Calculated mean nearest-neighbour distance and band gap of crystals of space group C2/m

This table holds calculated mean nearest-neighbour distance and band gap for 9 crystals of space group C2/m. The method was r2SCAN, and the program was the unnamed code. The mean atomic mass is not a calculated result. It follows from the formula.

```
crystal    mean nearest-neighbour distance (Å)  mean atomic mass (u)  band gap (eV)
In2Si2O7                                1.7152                    36           3.63
Co8B3C                                  1.9164                    43           0.00
ZrO2                                    2.0062                    41           4.95
Zr2N2O                                  2.1410                    45           2.16
TaCd2N3                                 2.1802                    75           1.54
Co3NiSi8                                2.2948                    38           0.00
Ca4NbSbS8                               2.5612                    45           0.00
TiMo6                                   2.6979                    89           0.00
W6Mo                                    2.7382                   171           0.00
```

A larger mean nearest-neighbour distance usually goes with a higher mean atomic mass in this table. Compare Co3NiSi8 and Co8B3C. Co3NiSi8 has the larger mean nearest-neighbour distance, 2.2948 Å against 1.9164 Å. Its mean atomic mass, 38 u, is still lower than the 43 u of Co8B3C.